For 7 crystals that contain cadmium, we calculated the maximum atomic spin moment and band gap on the k-point mesh using r2SCAN as implemented in VASP 6.6.1, and the results are collected here. We used structures previously relaxed at the PBE+U level. Zero stands for any gap under 0.1 eV. The mean atomic mass is set by the formula, not by the calculations.

```
crystal               max. spin moment of an atom (μB)  gap on the k-point mesh (eV)  mean atomic mass (u)
Cs4CdCo3F12 (C2)                                  2.76                           1.8                    52
MnCrCd2O5 (Ima2)                                  4.00                           0.0                    46
Cd2Co2OF6 (I4_1/amd)                              2.75                           0.0                    43
Zn7CdCo2O10 (P3m1)                                2.65                           0.0                    42
CrAlCdO4 (Imma)                                   2.93                           2.2                    36
LiVCdO4 (P4_322)                                  0.00                           2.1                    33
V2CdF12 (I-42d)                                   0.00                           3.2                    29
```

Crystals with a larger band gap on the k-point mesh tend to have a lower mean atomic mass. For Cs4CdCo3F12 and Cd2Co2OF6 the pattern is reversed: Cs4CdCo3F12 leads in band gap on the k-point mesh (1.8 eV against 0.0 eV), yet its mean atomic mass is higher (52 u against 43 u).